## Net spin moments per atom across a set of crystals that contain manganese

We calculated the net spin moments per atom of 15 crystals that contain manganese with r2SCAN, using VASP. The results are shown in the table below. The atomic positions and cell shapes come from an earlier relaxation with PBE+U. The mean atomic mass is given for reference. It follows from the formula and is not something the calculations produce.

```
crystal                net moment per atom (μB)  mean atomic mass (u)
Ca2MnSi2O7 (P-42_1m)                      0.000                    25
Mn3P2O10 (P2_1/c)                         0.733                    26
Li4Mn5Fe3O16 (Cm)                         1.107                    26
V4MnCoO12 (C2)                            0.111                    28
V4Mn2O9F3 (Amm2)                          0.722                    29
Li2Y2Mn3O10 (I4/mmm)                      0.530                    30
Ca2YMn3O8 (P4/mmm)                        0.857                    33
Sr3ZrMn2O9 (P6_3/mmc)                     0.000                    41
Mn2Co2Sb2O9 (P-3c1)                       0.000                    41
Rb2Mn2Ge2O7 (P-31m)                       0.000                    41
Rb2Mn2FeO4 (C2/c)                         0.000                    45
Mn2Cr2Bi2O9 (Pbam)                        0.933                    52
Ba2MnTcO6 (I4/mmm)                        0.000                    52
MnRuPb2O6 (I4/m)                          0.128                    67
Cs2Mn2Pb2O7 (P-3m1)                       0.461                    69
```

Sorting the crystals by mean atomic mass does not bring any order into the net spin moment per atom. In this table, the two properties are not clearly related.

Calculations of this kind do not tell us whether all of these crystals can actually be made. Some of them exist only on paper.